Calculations with PBEsol in the unnamed plane-wave code gave the change in volume per atom and maximum gap near the Fermi level of the 9 point defects in crystals that contain zinc listed here.

| crystal | crystal structure | defect | change in volume (%) | max. gap near the Fermi level (eV) |
|---|---|---|---|---|
| Zn3HgS4 | Pm | 8.33% Al, +2% biaxial strain in the (010) plane | 0.69 | 0.831 |
| ZnS | zinc blende | B-doped, cell of 54 atoms | -1.15 | 1.953 |
| ZnF2 | Pbcn | 25% Cu | -0.55 | 1.662 |
| ZnCdTeSe | Cm | 16.7% Al | 1.67 | 0.207 |
| ZnTe | P6_422 | Se-doped, cell of 24 atoms | -1.71 | 0.396 |
| MgZnCd2Te4 | Amm2 | Sb-doped, cell of 32 atoms | -0.11 | 0.807 |
| Mg5ZnO6 | Amm2 | Na-doped, cell of 48 atoms | 0.75 | 2.444 |
| Zn3AlInO6 | R3m | Tl-doped, cell of 44 atoms | 2.48 | 0.783 |
| ZnSnO3 | R-3 | Ge-doped, cell of 40 atoms | 1.96 | 0.844 |

No crystal in the table exceeded Na-doped Mg5ZnO6 in maximum gap near the Fermi level, which came to 2.444 eV, and none fell below ZnCdTeSe with 16.7% Al, at 0.207 eV. In these data, the maximum gap near the Fermi level did not follow the change in volume per atom in any recognisable way. The 3 crystals that contain tellurium had a mean maximum gap near the Fermi level of 0.470 eV, the others a mean of 1.419 eV.